Calculations with PW91 in VASP yield the densities of states near the Fermi level of 11 crystals that contain zirconium, which the table collects. The crystal structures had been relaxed beforehand with PBE. The column of mean atomic mass follows from the chemical formula and was not calculated.

```
crystal      structure  mean atomic mass (u)  DOS within 0.2 eV of the Fermi level (states/eV per atom)
ZrBrCl          P4/nmm                  68.9                                                       1.59
ZrNiP            P-62m                  60.3                                                       0.74
Zr3CoPd2Ge3       Amm2                  84.8                                                       0.66
ZrCoP            P-62m                  60.4                                                       0.64
ZrZnP            P-62m                  62.5                                                       0.57
ZrTa3Si4          Pmm2                  93.3                                                       0.47
ZrWSi2Ge2         Amm2                  79.4                                                       0.37
Zr2Hf3N5          Immm                  78.8                                                       0.31
ZrNiSi2         Pmn2_1                  51.5                                                       0.29
ZrHfSi2         Pmc2_1                  81.5                                                       0.25
ZrHf2C3          P-3m1                  80.7                                                       0.14
```

Of the crystals in the table, ZrBrCl has the highest density of states near the Fermi level, 1.59 states/eV per atom, and ZrHf2C3 the lowest density of states near the Fermi level, 0.14 states/eV per atom. The table shows no clear relation between density of states near the Fermi level and mean atomic mass.